The elastic constant C13, elastic constant C33 and formation energy reported here for 7 crystals that contain oxygen are calculated values. They were obtained with MACE, using MACE-MPA-0.

| crystal | structure | C13 (GPa) | C33 (GPa) | formation energy (eV/atom) |
|---|---|---|---|---|
| KAg3O2 | P-3m1 | 10.0 | 14.99 | -0.441 |
| LuScTi2O6 | P-3m1 | 120.0 | 238.21 | -3.349 |
| MgAlInO4 | R3m | 104.1 | 257.43 | -2.548 |
| La2Ti2SO5 | P4/mmm | 79.2 | 172.64 | -3.000 |
| LuScTa2O8 | I-4 | 62.1 | 211.51 | -3.364 |
| Rb2K2Br2O | I4/mmm | 8.4 | 31.95 | -1.574 |
| Zn3SnO4 | P3m1 | 49.9 | 152.15 | -1.412 |

The formation energies and elastic constants C33 in the table are broadly anticorrelated: crystals with a higher formation energy mostly show a lower elastic constant C33. Counter to this tendency, the elastic constant C33 of MgAlInO4 (257.43 GPa) is higher than that of LuScTa2O8 (211.51 GPa), even though the formation energy of MgAlInO4 is higher (-2.548 eV/atom vs -3.364 eV/atom). The formation energy ranges from -3.364 eV/atom for LuScTa2O8 to -0.441 eV/atom for KAg3O2.